Using FLEUR at the PBE level, we calculated the band gaps of 7 crystals that contain chlorine. The results are tabulated below. The crystal structures were relaxed beforehand with r2SCAN. Note on the mean atomic mass: it follows from the composition and is not an output of the calculations.

| crystal | structure | band gap (eV) | mean atomic mass (u) |
|---|---|---|---|
| Na3LiCl4 | Pm-3m | 5.39 | 27.21 |
| Li2BrCl | R-3m | 5.16 | 32.31 |
| K2SnCl6 | P2_1/c | 2.90 | 45.51 |
| V2Cl | C222 | 0.00 | 45.78 |
| LiAuCl2 | R-3m | 0.84 | 68.70 |
| KHgCl3 | cubic perovskite | 0.00 | 69.21 |
| AgCl | rock salt | 0.91 | 71.66 |

There is a broad tendency for a higher mean atomic mass to go with a smaller band gap. Compare AgCl with V2Cl: the former has the higher mean atomic mass, at 71.66 u against 45.78 u, but its band gap of 0.91 eV is larger than the 0.00 eV of V2Cl. The mean band gap is 3.80 eV among the 3 crystals that contain lithium and 0.95 eV among the rest. Although the mean atomic mass of K2SnCl6 (45.51 u) is close to that of V2Cl (45.78 u), their band gap differs markedly: 2.90 eV against 0.00 eV.